## Calculated mean nearest-neighbour distance and density for crystals that contain indium

For 14 crystals that contain indium, we calculated the mean nearest-neighbour distance and density with SevenNet-l3i5 in SevenNet, and the results are collected below. The column for mean atomic mass is derived from the formula alone and is not a calculated result.

| crystal | mean atomic mass (u) | mean nearest-neighbour distance (Å) | density (g/cm³) |
|---|---|---|---|
| In2Ag2Au3Sn3 (Pm) | 139.2 | 2.892 | 9.9 |
| In2Ni3Cu (P-6m2) | 78.2 | 2.518 | 8.1 |
| InFe6Si (R-3m) | 59.7 | 2.398 | 7.9 |
| In2O3 (Pbcn) | 55.5 | 2.172 | 7.2 |
| GaIn3AsN3 (Amm2) | 66.4 | 2.152 | 6.2 |
| NbInO4 (Pban) | 45.3 | 1.964 | 6.2 |
| Y6ScInN8 (C2/m) | 50.3 | 2.399 | 5.9 |
| GaInTe2 (I222) | 109.9 | 2.900 | 5.8 |
| InCuSe2 (I-42d) | 84.1 | 2.497 | 5.5 |
| AlIn (R-3m) | 70.9 | 3.044 | 5.4 |
| AlInBSb3 (Cm) | 86.3 | 2.462 | 5.2 |
| Al2GaInN4 (Cm) | 36.8 | 1.943 | 5.0 |
| Ga3InAs3P (Pm) | 72.5 | 2.464 | 4.9 |
| AlGa3In4As2P6 (Pm) | 64.4 | 2.469 | 4.4 |

AlIn has the largest mean nearest-neighbour distance in the table, at 3.044 Å, while Al2GaInN4 has the smallest mean nearest-neighbour distance, at 1.943 Å. The mean atomic mass and the mean nearest-neighbour distance go roughly together in this table, in that a higher mean atomic mass usually comes with a larger mean nearest-neighbour distance. Comparing AlInBSb3 and AlIn shows an exception. The mean atomic mass is higher for AlInBSb3 (86.3 u) than for AlIn (70.9 u). The mean nearest-neighbour distance, however, is smaller for AlInBSb3 (2.462 Å) than for AlIn (3.044 Å).